Calculations with LDA in VASP supply the density and volume per atom of 16 crystals that contain palladium, which the following table sets side by side. We take the mean atomic mass straight from each formula rather than from the calculations.

\begin{tabular}{lrrrr}
\hline
crystal & structure & density (g/cm³) & volume per atom (Å³) & mean atomic mass (u) \\
\hline
Be5Pd & F-43m & 4.92 & 8.52 & 25 \\
PdPt & Fd-3m & 17.29 & 14.48 & 151 \\
Cd3Pd & Cu3Au type & 10.55 & 17.46 & 111 \\
CdPd & P4/mmm & 11.31 & 16.06 & 109 \\
HgPd & P4/mmm & 15.33 & 16.63 & 154 \\
Li2Pd & P6/mmm & 5.18 & 12.86 & 40 \\
LuPd & CsCl type & 12.36 & 18.90 & 141 \\
TiPd & P4/mmm & 8.82 & 14.53 & 77 \\
BePd & CsCl type & 8.96 & 10.69 & 58 \\
PdSb & NiAs type & 9.60 & 19.73 & 114 \\
PdTc & P4/mmm & 12.16 & 13.89 & 102 \\
PdS & P4\_2/m & 6.98 & 16.47 & 69 \\
Au3Pd & Fm-3m & 18.08 & 16.01 & 174 \\
Pd2B & Pnnm & 10.20 & 12.14 & 75 \\
PdSb2 & Pa-3 & 8.79 & 22.03 & 117 \\
Be3Pd & I4/mmm & 5.86 & 9.46 & 33 \\
\hline
\end{tabular}

PdSb2 has the largest volume per atom in the table, 22.03 Å³, while Be5Pd has the smallest, 8.52 Å³. Where the volume per atom is larger, the mean atomic mass tends to be higher too.

With a volume per atom of 19.73 Å³, PdSb outranks Au3Pd at 16.01 Å³. Its mean atomic mass, however, comes out lower: 114 u for PdSb against 174 u for Au3Pd. Cd3Pd likewise defies the tendency when set against PdPt. Its volume per atom reaches 17.46 Å³, while PdPt stops at 14.48 Å³. Yet the mean atomic mass of Cd3Pd, 111 u, is lower than that of PdPt, 151 u. The 3 crystals that contain beryllium have a mean volume per atom of 9.56 Å³, while the others average 16.25 Å³.